### The volume per atom and density of crystals with the bcc structure

Calculated with RPBE+D4 in VASP 6.6.1, the volume per atom and density of 18 crystals with the bcc structure are set out below.

```
crystal  volume per atom (Å³)  density (g/cm³)
Li                      20.36             0.57
Al                      15.87             2.82
Ti                      17.19             4.62
V                       13.28             6.37
In                      26.52             7.19
Zn                      14.66             7.41
Sn                      26.04             7.57
Sb                      25.59             7.90
Fe                      11.09             8.36
Mo                      15.37            10.37
Ag                      17.06            10.50
Pb                      30.28            11.36
Bi                      29.92            11.60
Hf                      22.36            13.26
Ta                      18.15            16.55
Au                      17.27            18.94
W                       15.76            19.37
Pt                      15.22            21.28
```

Of the crystals listed, Pt has the highest density (21.28 g/cm³) and Li the lowest density (0.57 g/cm³). There is no evident connection here between density and volume per atom. The density of a crystal equals its mean atomic mass over its volume per atom. Taking the mass in u and the volume in Å³, the quotient multiplied by 1.6605 is the density in g/cm³.